Listed here are the density of states near the Fermi level and surface energy of 14 films that contain nickel, as obtained from PBEsol calculations run in Quantum ESPRESSO 7.5.

| crystal | crystal structure | film | DOS within 0.2 eV of the Fermi level (states/eV per atom) | surface energy (J/m²) |
|---|---|---|---|---|
| Ni2SiGe(100) | P2_1 | 9.2 Å | 0.38 | 0.767 |
| NiCu2Sn(100) | Pmmn | 8.6 Å | 0.49 | 1.254 |
| HfNiGe2(100) | Pmn2_1 | 3.9 Å | 0.51 | 1.354 |
| Al5CoNi4(110) | P4/mmm | 6.0 Å | 0.53 | 1.911 |
| Ni3Sn4(001) | C2/m | 15.0 Å | 0.56 | 1.088 |
| Al4Co2NiPt(110) | P4/mmm | 8.0 Å | 0.67 | 2.039 |
| CoNiSbAs(11-20) | P3m1 | 7.4 Å | 0.77 | 1.195 |
| MnCoNiPd(110) | Pmm2 | 6.3 Å | 0.93 | 1.977 |
| CoNiCu(100) | C2/m | 18.3 Å | 1.03 | 2.598 |
| Ni3Sn(111) | Cu3Au type | 8.5 Å | 1.29 | 1.666 |
| FeNiPd(010) | Imm2 | 3.5 Å | 1.31 | 2.385 |
| NiCu2Pt(110) | Pmm2 | 6.3 Å | 1.35 | 1.874 |
| NiPd(10-10) | R-3m | 3.8 Å | 1.77 | 2.090 |
| NiRu(10-10) | R-3m | 3.7 Å | 2.03 | 2.998 |

In most cases, the crystals with a higher density of states near the Fermi level are also those with a higher surface energy. One exception is Ni3Sn(111). Its density of states near the Fermi level is higher than that of Al4Co2NiPt(110) (1.29 states/eV per atom against 0.67 states/eV per atom), and still its surface energy, at 1.666 J/m², is lower than that of Al4Co2NiPt(110), at 2.039 J/m².

The 3 crystals that contain tin have a mean surface energy of 1.336 J/m². For the others, the mean is 1.926 J/m². The surface energy ranges from 0.767 J/m² for Ni2SiGe(100) to 2.998 J/m² for NiRu(10-10).